Crystals of space group I-42d that contain oxygen: calculated minimum direct gap, formation energy and mean nearest-neighbour distance

For 10 crystals of space group I-42d that contain oxygen, the minimum direct gap, formation energy and mean nearest-neighbour distance were calculated with r2SCAN using VASP and are given below. Only the chemical formula is needed for the mean atomic mass, so it is not a result of the calculations.

```
crystal  minimum direct gap (eV)  mean atomic mass (u)  formation energy (eV/atom)  mean nearest-neighbour distance (Å)
GaAgO2                     0.489                 52.40                       -1.35                                1.983
SnO2                       2.938                 50.24                       -1.43                                1.947
Al2CO                      2.743                 20.49                       -1.47                                1.922
Zn2GeO4                    2.524                 38.20                       -1.76                                1.821
GeO2                       4.694                 34.88                       -1.77                                1.748
ZnBeO2                     3.357                 26.60                       -2.29                                1.739
Mg2SiO4                    5.317                 20.10                       -3.07                                1.732
NaBO2                      7.326                 16.45                       -2.40                                1.687
SiO2                       6.526                 20.03                       -3.05                                1.613
CO2                        8.838                 14.67                       -1.00                                1.394
```

In general, the mean nearest-neighbour distance is smaller where the minimum direct gap is larger. SnO2 does not follow this tendency: its minimum direct gap is larger than that of Zn2GeO4 (2.938 eV compared with 2.524 eV), yet its mean nearest-neighbour distance is larger (1.947 Å compared with 1.821 Å). The minimum direct gap ranges from 0.489 eV for GaAgO2 to 8.838 eV for CO2.